The maximum atomic spin moment and gap between filled and empty levels of point defects in crystals that contain copper

Using mBEEF in VASP, we calculated the maximum atomic spin moment and gap between filled and empty levels of 7 point defects in crystals that contain copper, and the results are collected in the table below. Each structure had first been relaxed with r2SCAN, a separate method from that used for the calculations themselves.

| crystal | crystal structure | defect | max. spin moment of an atom (μB) | gap between filled and empty levels (eV) |
|---|---|---|---|---|
| Cu2AgPS4 | Pmn2_1 | Sb-doped, cell of 32 atoms | 0.18 | 0.00 |
| Ga2CuAsSe2 | I-4m2 | Bi-doped, cell of 30 atoms | 0.20 | 0.00 |
| BaCu3O4 | Cmmm | 16.7% Li | 0.56 | 0.00 |
| Cu2HgSiTe4 | I-42m | Bi-doped, cell of 40 atoms | 0.20 | 0.03 |
| Cu2ZnSnS4 | I-42m | Cr-doped, cell of 40 atoms | 3.67 | 0.25 |
| Cu2GeO4 | I4_1/amd | S-doped, cell of 28 atoms | 0.68 | 0.64 |
| BaCu2O2 | I4_1/amd | Ni-doped, cell of 30 atoms | 0.91 | 1.33 |

A larger gap between filled and empty levels tends to go with a larger maximum atomic spin moment in this table. The trend is not without exceptions. The gap between filled and empty levels of Bi-doped Cu2HgSiTe4 is larger than that of BaCu3O4 with 16.7% Li, 0.03 eV compared with 0.00 eV, but the maximum atomic spin moment of Bi-doped Cu2HgSiTe4 is smaller: 0.20 μB against 0.56 μB.